# Worked example: lattice parameter c and lattice parameter b of crystals of space group Aem2 that contain tellurium

Here the lattice parameter c and lattice parameter b of 10 crystals of space group Aem2 that contain tellurium are shown. Each value was calculated in GPAW, with PBEsol as the method.

```
crystal,c (Å),b (Å)
GaCuTeS,11.334,7.9671
GaAuTeS,11.856,8.2533
CdCu2SnTeSe3,11.620,8.3375
LiGaTeS,11.133,8.3448
ZnCu2GeTe4,11.911,8.4425
ZnCu2SiTe4,11.754,8.4991
Zn2AlCuTe4,12.048,8.5234
ZnCu2PbTe4,12.271,8.5535
GaInHgTe4,12.255,8.5994
GaAgTe2,12.314,8.8278
```

In general, the lattice parameter b tends to be larger where the lattice parameter c is larger. This is a tendency, not a strict rule. Not all crystals follow the trend, as GaAuTeS and LiGaTeS show. The lattice parameter c is larger for GaAuTeS (11.856 Å versus 11.133 Å), but the lattice parameter b of GaAuTeS, 8.2533 Å, is smaller than that of LiGaTeS, 8.3448 Å.